The table lists densities of states near the Fermi level for 7 crystals that contain nitrogen, calculated with r2SCAN+SOC in VASP. All structures had been relaxed with r2SCAN before these calculations. The mean atomic mass derives from the composition alone and was not part of the calculations.

```
crystal	DOS within 0.2 eV of the Fermi level (states/eV per atom)	mean atomic mass (u)
TiN (P6_3/mmc)	0.48	30.9
TiN (WC type)	0.46	30.9
TiN (zinc blende)	0.39	30.9
Ti3VN4 (Pm-3m)	0.51	31.3
HfVCN (R3m)	0.44	63.9
TaVN2 (P-6m2)	0.06	65.0
WMoN2 (Pmm2)	0.52	77.0
```

The highest density of states near the Fermi level in the table belongs to WMoN2 (0.52 states/eV per atom), the lowest density of states near the Fermi level to TaVN2 (0.06 states/eV per atom). The data give no consistent trend of density of states near the Fermi level with mean atomic mass.